## Results for crystals of space group R-3m that contain nitrogen: mean nearest-neighbour distance and density

This table lists the mean nearest-neighbour distance and density of 19 crystals of space group R-3m that contain nitrogen, calculated with SevenNet-l3i5 in SevenNet. No calculation is needed for the mean atomic mass, since the formula fixes it.

| crystal | mean nearest-neighbour distance (Å) | density (g/cm³) | mean atomic mass (u) |
|---|---|---|---|
| Ba2BrN | 3.00 | 5.0 | 92.14 |
| Y2ScInN4 | 2.37 | 6.0 | 49.20 |
| GeSnN2 | 2.29 | 7.0 | 54.84 |
| Hf4C3N | 2.29 | 12.8 | 95.50 |
| Sc2Hf2InN5 | 2.27 | 8.2 | 63.17 |
| ZrHfN2 | 2.27 | 10.3 | 74.43 |
| Zr4TiN5 | 2.26 | 6.8 | 48.28 |
| Sc2Ga2InN5 | 2.22 | 6.1 | 41.42 |
| TaNb3N4 | 2.20 | 9.7 | 64.46 |
| Zr2V2C3N | 2.20 | 6.4 | 41.80 |
| Nb4MoN5 | 2.20 | 8.2 | 53.76 |
| TiMo4N5 | 2.15 | 8.2 | 50.17 |
| HfTi4N5 | 2.15 | 7.3 | 44.00 |
| ZrTi3N4 | 2.15 | 5.9 | 36.36 |
| Ti4C3N | 2.14 | 5.0 | 30.19 |
| ScAlN2 | 2.13 | 4.2 | 24.99 |
| GaAlN2 | 2.07 | 5.7 | 31.18 |
| Ge5SnN8 | 1.97 | 6.5 | 42.42 |
| Si5PbN8 | 1.86 | 5.6 | 32.83 |

Crystals with a higher mean atomic mass tend to have a larger mean nearest-neighbour distance as well. Compare TaNb3N4 with Y2ScInN4. Although the mean atomic mass of TaNb3N4 is higher (64.46 u against 49.20 u), its mean nearest-neighbour distance is smaller, at 2.20 Å against 2.37 Å.